**Crystals of space group P3m1: density, minimum optical phonon frequency and refractive index**

The table holds calculated density, minimum optical phonon frequency and refractive index. It covers 10 crystals of space group P3m1. The calculations used PBE in VASP.

```
crystal   density (g/cm³)  min. optical phonon at Γ (cm⁻¹)  long-wavelength refractive index
LiYSO                 3.3                              123                              2.11
CaZnSe2               3.7                               42                              2.39
LiAlO2                2.7                              172                              1.75
Mg2PBr                2.8                               66                              2.41
ZnBeO2                4.6                              179                              1.96
Mg2PCl                2.2                               75                              2.32
Mg4Te3Se              3.6                               31                              2.31
Mg2PI                 3.3                               63                              2.55
Ga3AlN4               5.3                              109                              2.35
ZrHfGeO6              7.7                               36                              2.48
```

The minimum optical phonon frequency and the refractive index tend to move in opposite directions. A higher minimum optical phonon frequency usually comes with a lower refractive index. Compare Mg2PBr and Mg4Te3Se. The minimum optical phonon frequency of Mg2PBr is higher: 66 cm⁻¹ against 31 cm⁻¹. But its refractive index is higher: 2.41 against 2.31. One element moves down its group in the series Mg2PCl 2.32, Mg2PBr 2.41, Mg2PI 2.55. The refractive index increases at every step. Of the crystals listed, 4 contain oxygen. Mean refractive index: 2.08. Mean for the remainder: 2.39. Mg2PI has the highest refractive index in the table, 2.55. LiAlO2 has the lowest refractive index, 1.75.